**Data for crystals of space group P2/c: band gaps**

For 15 crystals of space group P2/c, the band gaps were calculated with r2SCAN, using GPAW. The values are given in the table below. The values of the mean atomic mass follow directly from the chemical formula and are not calculated results.

<table>
<tr><th>crystal</th><th>mean atomic mass (u)</th><th>band gap (eV)</th></tr>
<tr><td>Ti2Si3Ge</td><td>42.1</td><td>0.00</td></tr>
<tr><td>TiVSi4</td><td>35.2</td><td>0.00</td></tr>
<tr><td>GeSn</td><td>95.7</td><td>0.00</td></tr>
<tr><td>AuPdSn8</td><td>125.3</td><td>0.00</td></tr>
<tr><td>HfTiO</td><td>80.8</td><td>0.00</td></tr>
<tr><td>LiAuTe4</td><td>119.1</td><td>0.38</td></tr>
<tr><td>NiWO4</td><td>51.1</td><td>1.66</td></tr>
<tr><td>Na3BiO4</td><td>42.7</td><td>1.67</td></tr>
<tr><td>AlAgW2O8</td><td>52.5</td><td>2.45</td></tr>
<tr><td>TaBi2SbO8</td><td>70.7</td><td>2.93</td></tr>
<tr><td>HfTiO4</td><td>48.4</td><td>3.53</td></tr>
<tr><td>LuNbO4</td><td>55.3</td><td>3.83</td></tr>
<tr><td>LaTaO4</td><td>64.0</td><td>4.41</td></tr>
<tr><td>YTaO4</td><td>55.6</td><td>4.54</td></tr>
<tr><td>ScTaO4</td><td>48.3</td><td>4.62</td></tr>
</table>

Along ScTaO4 4.62 eV, YTaO4 4.54 eV, LaTaO4 4.41 eV, where only one element moves down its group, each step is accompanied by a fall in the band gap. No consistent connection is found between the band gap and the mean atomic mass of the crystals listed. The 4 crystals that contain tantalum have a mean band gap of 4.12 eV, the others one of 1.23 eV.